We start from 12 crystals of space group P3m1. For each of them the table gives the elastic constant C13, bulk modulus and shear modulus, calculated at the rigid-ion Morse level with LAMMPS 22 Jul 2025.

```
crystal,C13 (GPa),bulk modulus (GPa),shear modulus (GPa)
MgCo7O8,95.49,117.16,33.20
MnZn5O6,111.26,136.89,33.98
Mg4Zn3NiO8,111.46,132.69,33.25
CaZnO2,82.90,91.99,8.96
MgZnO2,110.31,133.51,34.33
ZnCoO2,107.53,133.14,36.14
Mg5CoO6,101.75,116.52,29.37
MgZn5O6,117.13,144.75,37.59
MgZn2O3,97.05,140.58,35.09
MgCoO2,98.66,117.42,31.42
Zn5NiO6,122.17,149.71,37.86
Mg3Co5O8,97.56,117.44,32.07
```

The elastic constant C13 ranges from 82.90 GPa for CaZnO2 to 122.17 GPa for Zn5NiO6. In most cases, the crystal with the higher bulk modulus also has the higher elastic constant C13. Compare MgZn2O3 with Mg4Zn3NiO8. Although MgZn2O3 has the higher bulk modulus of the two (140.58 GPa against 132.69 GPa), its elastic constant C13 of 97.05 GPa is lower than the 111.46 GPa of Mg4Zn3NiO8.